### Computed mean nearest-neighbour distances for a set of crystals of space group R3m

The 8 crystals of space group R3m below are listed with their mean nearest-neighbour distances, computed by r2SCAN+D3(BJ) in VASP 6.6.1. Unlike the other columns, the mean atomic mass requires no calculation beyond the formula.

| crystal | mean nearest-neighbour distance (Å) | mean atomic mass (u) |
|---|---|---|
| ZnGa2S4 | 2.30 | 47.6 |
| AlGa2InAs4 | 2.46 | 72.6 |
| AlIn3As4 | 2.56 | 83.9 |
| Hg6PbS7 | 2.57 | 116.8 |
| GaAsTeSe2 | 2.67 | 86.0 |
| SnSeS | 2.67 | 76.6 |
| ScSbTe2Se | 2.85 | 100.2 |
| SbAsTe2Se | 2.88 | 106.2 |

Crystals with a higher mean atomic mass tend to have a larger mean nearest-neighbour distance. A deviation: Hg6PbS7 has mean atomic mass 116.8 u and mean nearest-neighbour distance 2.57 Å, while ScSbTe2Se has mean atomic mass 100.2 u and mean nearest-neighbour distance 2.85 Å. Although the mean atomic mass of Hg6PbS7 is higher, its mean nearest-neighbour distance is smaller. Extremes of mean nearest-neighbour distance: maximum 2.88 Å (SbAsTe2Se), minimum 2.30 Å (ZnGa2S4).